### Minimum direct gaps for a set of crystals that contain calcium

For 7 crystals that contain calcium, the following table gives the minimum direct gaps as calculated with HSE06 in VASP 6.6.1. The crystal structures come from an earlier relaxation with PBEsol. We take the mean atomic mass directly from the formula rather than from the calculations.

| crystal | structure | minimum direct gap (eV) | mean atomic mass (u) |
|---|---|---|---|
| CaBrF | P4/nmm | 6.637 | 46 |
| CaIF | P4/nmm | 5.439 | 62 |
| Ca2AuAs | Heusler | 0.427 | 88 |
| CaClF | P4/nmm | 7.262 | 32 |
| Ca3Sb2 | P-3m1 | 1.566 | 73 |
| Sr2CaF6 | Immm | 9.251 | 37 |
| CaH12Cl2O6 | P321 | 6.679 | 10 |

The minimum direct gap is largest for Sr2CaF6, at 9.251 eV, and smallest for Ca2AuAs, at 0.427 eV. In most cases, a crystal with a larger minimum direct gap has a lower mean atomic mass. An exception is Sr2CaF6: its minimum direct gap of 9.251 eV is larger than that of CaH12Cl2O6 (6.679 eV), while its mean atomic mass of 37 u is higher than that of CaH12Cl2O6 (10 u). With 6.637 eV and 6.679 eV, the minimum direct gap of CaBrF and CaH12Cl2O6 is almost equal, while the mean atomic mass is 46 u for CaBrF and 10 u for CaH12Cl2O6. Along the series CaClF 7.262 eV, CaBrF 6.637 eV, CaIF 5.439 eV, in which a single element descends its group, each step lowers the minimum direct gap.